Crystals that contain silicon: effective electron mass, birefringence and electronic permittivity

We calculated the effective electron mass, birefringence and electronic permittivity of 12 crystals that contain silicon with PBEsol, using VASP 6.6.1, and collected the results in the table below.

| crystal | structure | electron mass (mₑ) | birefringence, extraordinary less ordinary index | electronic relative permittivity |
|---|---|---|---|---|
| Na2CdSiS4 | I-42m | 0.261 | -0.249 | 4.35 |
| CdSiO3 | R32 | 0.263 | -0.116 | 4.31 |
| BeAl2SiN4 | I-42m | 0.373 | 0.000 | 4.62 |
| Mg4HfSiO8 | F-43m | 0.378 | 0.000 | 3.34 |
| Si5SnC6 | P31m | 0.388 | 0.063 | 7.68 |
| TiSi3C4 | P-43m | 0.449 | 0.000 | 10.62 |
| Ba6SiGeO10 | I-42m | 0.472 | -0.009 | 3.97 |
| Tl2SiF6 | Fm-3m | 0.527 | 0.000 | 2.68 |
| SiO2 | P2_13 | 0.554 | 0.000 | 2.21 |
| Si3N4 | I-43d | 0.612 | 0.000 | 4.73 |
| HfSiO4 | I4_1md | 1.295 | 0.069 | 4.36 |
| Lu2TaNbSi4O16 | P-4m2 | 1.844 | 0.086 | 4.31 |

The effective electron mass and the birefringence mostly move together here. A crystal with a larger effective electron mass usually also has a higher birefringence. One exception is Ba6SiGeO10 compared with BeAl2SiN4: Ba6SiGeO10 has the larger effective electron mass of the two (0.472 mₑ against 0.373 mₑ), yet its birefringence is lower (-0.009 against 0.000).